We consider 17 crystals of space group R-3m that contain copper. Their density and mean nearest-neighbour distance were calculated at the PET-OMAD-S level with UPET 0.3.1 and are listed in the table.

| crystal | density (g/cm³) | mean nearest-neighbour distance (Å) |
|---|---|---|
| ScCuTe2 | 6.5 | 2.823 |
| BaCu4As2 | 7.4 | 2.557 |
| TiCu | 6.7 | 2.656 |
| Cu4Au | 11.7 | 2.527 |
| CuBiTe2 | 8.6 | 2.868 |
| CoCuSi4 | 4.9 | 2.307 |
| AlCuS2 | 3.5 | 2.187 |
| KCu4As2 | 6.0 | 2.562 |
| NiCu3 | 9.4 | 2.486 |
| Cu | 9.3 | 2.518 |
| Co4Cu3PtO8 | 8.0 | 1.877 |
| CuIr | 16.4 | 2.612 |
| Al7Cu | 3.4 | 2.730 |
| Cu6Pt | 11.3 | 2.517 |
| Cu3AgO2 | 6.7 | 1.890 |
| CoCuO2 | 6.7 | 1.851 |
| MgCu3 | 6.8 | 2.549 |

Sorting the crystals by mean nearest-neighbour distance does not bring any clear order into their densities. Although the mean nearest-neighbour distance of Cu4Au (2.527 Å) is close to that of KCu4As2 (2.562 Å), their densities differ clearly, at 11.7 g/cm³ and 6.0 g/cm³.